Films with (110) faces: calculated electron affinity, ionisation energy and minimum direct gap

The table below lists the electron affinity, ionisation energy and minimum direct gap of 11 films with (110) faces, calculated with PBE+D4 in VASP. The geometries used here were obtained from an earlier relaxation with PBEsol.

\begin{tabular}{lrrrrr}
\hline
crystal & crystal structure & film & electron affinity (eV) & ionisation energy (eV) & minimum direct gap (eV) \\
\hline
Si2N2O(110) & Cmc2\_1 & 9.4 Å & 3.0 & 6.68 & 3.847 \\
CaSO4(110) & F-43m & 9.0 Å & 2.6 & 6.65 & 4.043 \\
Rb2IBr(110) & P4/mmm & 17.7 Å & 1.6 & 5.70 & 4.071 \\
ZnSe(110) & zinc blende & 6.0 Å & 3.6 & 5.62 & 2.003 \\
GaP(110) & – & 10 Å, P at the surface & 4.4 & 5.30 & 1.690 \\
InP(110) & – & 8 Å, P at the surface & 3.9 & 5.22 & 1.326 \\
In2AsP(110) & – & 9 Å, P at the surface & 4.2 & 5.09 & 0.921 \\
RbBr(110) & CsCl type & 17.3 Å & 1.4 & 5.01 & 3.602 \\
RbI(110) & CsCl type & 18.5 Å & 1.7 & 4.94 & 3.267 \\
AlN(110) & rock salt & 17.2 Å & 3.3 & 4.53 & 1.258 \\
In2SbP(110) & – & 8 Å, Sb at the surface & 3.7 & 4.21 & 0.712 \\
\hline
\end{tabular}

The ionisation energy ranges from 4.21 eV for In2SbP(110) to 6.68 eV for Si2N2O(110). On the whole, the ionisation energy tends to rise with the minimum direct gap.

For RbBr(110) and GaP(110) the pattern is reversed: RbBr(110) has the larger minimum direct gap (3.602 eV vs 1.690 eV) but the lower ionisation energy (5.01 eV vs 5.30 eV). RbI(110) and InP(110) provide a further counter-example. The minimum direct gap is larger for RbI(110) than for InP(110), at 3.267 eV and 1.326 eV respectively, whereas the ionisation energy of RbI(110) (4.94 eV) is lower than that of InP(110) (5.22 eV). The 3 crystals that contain indium have a mean ionisation energy of 4.84 eV, compared with 5.55 eV for the rest.